**Computed c-axis Drude plasma energy, Fermi velocity and volume per atom across crystals of space group I4_1/amd**

The table below lists the c-axis Drude plasma energy, Fermi velocity and volume per atom of 7 crystals of space group I4_1/amd, calculated with PBEsol in VASP 6.6.1.

| crystal | c-axis Drude plasma energy (eV) | mean Fermi velocity (×10⁵ m/s) | volume per atom (Å³) |
|---|---|---|---|
| Al | 13.227 | 13.8 | 18.8 |
| Sn | 8.554 | 13.0 | 26.8 |
| AlAg | 7.471 | 10.1 | 16.2 |
| LiAg | 7.863 | 8.9 | 15.5 |
| FePt | 5.678 | 3.0 | 13.4 |
| FeNi | 6.045 | 2.6 | 10.8 |
| TiAg | 4.163 | 2.5 | 16.6 |

C-axis Drude plasma energy ranges from 4.163 eV for TiAg up to 13.227 eV for Al. As a general tendency, a higher Fermi velocity goes with a higher c-axis Drude plasma energy in this table. Against the tendency, AlAg shows a higher Fermi velocity than LiAg (10.1 ×10⁵ m/s vs. 8.9 ×10⁵ m/s), while its c-axis Drude plasma energy is lower (7.471 eV vs. 7.863 eV).